Calculated lattice parameter b and Young's modulus of crystals of space group I2_12_12_1

We calculate the lattice parameter b and Young's modulus of 9 crystals of space group I2_12_12_1 with PET-MAD-S 1.6, using UPET 0.3.1, and collect the results in the table below.

| crystal | b (Å) | Young's modulus (GPa) |
|---|---|---|
| AlCuBrN | 4.9041 | 105 |
| ZnGeAsP | 5.5883 | 107 |
| ZnSnAsP | 5.7667 | 90 |
| GaCuAsBr | 5.8744 | 56 |
| Zn3Sn2PbAs5P | 5.8916 | 81 |
| AlGaSbAs | 5.9247 | 85 |
| InCuAsCl | 6.1515 | 44 |
| CdPbAsP | 6.1545 | 56 |
| HgSiSbAs | 6.1831 | 70 |

The Young's modulus ranges from 44 GPa for InCuAsCl up to 107 GPa for ZnGeAsP. Sort the table by lattice parameter b, and the Young's modulus mostly decreases along it. The tendency breaks for AlGaSbAs and GaCuAsBr. With 5.9247 Å against 5.8744 Å, the lattice parameter b of AlGaSbAs is larger, yet its Young's modulus (85 GPa) is higher than that of GaCuAsBr (56 GPa). The 3 crystals that contain zinc have a mean Young's modulus of 93 GPa. The others average 69 GPa.